### Calculated effective electron mass and mean nearest-neighbour distance for crystals of space group Imm2

For 13 crystals of space group Imm2, we compute the effective electron mass and mean nearest-neighbour distance with LDA, using CP2K, and collect the results in the table below.

| crystal | electron mass (mₑ) | mean nearest-neighbour distance (Å) |
|---|---|---|
| Ge2N2O | 0.36 | 1.76 |
| Mg4Cd3O7 | 0.23 | 2.01 |
| ScPb2SbO6 | 0.35 | 2.06 |
| B3Sb2As | 0.29 | 2.12 |
| Cs3KAg4O4 | 0.43 | 2.29 |
| Zn7SeS6 | 0.15 | 2.31 |
| Al2In3P5 | 0.35 | 2.41 |
| ZnCdHgS3 | 0.07 | 2.41 |
| Ga5SbAs2P2 | 0.05 | 2.42 |
| AlGa2As3 | 0.06 | 2.43 |
| Sc2Al2GaAs5 | 0.87 | 2.47 |
| Mg5TeSeS3 | 0.21 | 2.50 |
| Al3Sb2As | 0.35 | 2.51 |

For this set of crystals, knowing the mean nearest-neighbour distance tells us little about the effective electron mass. The mean nearest-neighbour distance is almost the same for Sc2Al2GaAs5 (2.47 Å) and Mg5TeSeS3 (2.50 Å). Their effective electron masses, 0.87 mₑ and 0.21 mₑ, are clearly different.